**Table of Debye temperature and elastic constant C11 for a set of crystals of space group P4/mmm**

This table brings together the Debye temperature and elastic constant C11 of 12 crystals of space group P4/mmm. The numbers come from calculations with SevenNet-l3i5+D3(BJ) in SevenNet. Whether all of these crystals can be made is not something calculations of this kind can answer. Some exist only on paper.

| crystal | elastic Debye temperature (K) | C11 (GPa) |
|---|---|---|
| Ba2ZrPbO6 | 433 | 254.96 |
| RbHf2AlO6 | 485 | 320.40 |
| TiSnPb2O6 | 443 | 280.30 |
| NaLaSn2O6 | 496 | 290.93 |
| Ba2TaAlO6 | 521 | 305.56 |
| Ca2TiSiO6 | 826 | 388.12 |
| Ba2ZrSnO6 | 508 | 289.39 |
| NaYSn2O6 | 522 | 302.37 |
| BaCaSn2O6 | 512 | 284.22 |
| NaLiTa2O6 | 566 | 455.56 |
| RbNaTa2O6 | 535 | 420.86 |
| LaAl2BiO6 | 579 | 313.87 |

Sorting the table by elastic constant C11 shows that the Debye temperature mostly increases along with it, in the sense that a higher elastic constant C11 tends to go with a higher Debye temperature. Compare RbHf2AlO6 with NaYSn2O6: the elastic constant C11 is higher for RbHf2AlO6 (320.40 GPa against 302.37 GPa), while the Debye temperature is lower (485 K against 522 K). NaLaSn2O6 does not follow the tendency either. Its elastic constant C11 of 290.93 GPa is higher than the 284.22 GPa of BaCaSn2O6, while its Debye temperature of 496 K is lower than that of BaCaSn2O6, which is 512 K. The Debye temperature spans from 433 K for Ba2ZrPbO6 up to 826 K for Ca2TiSiO6.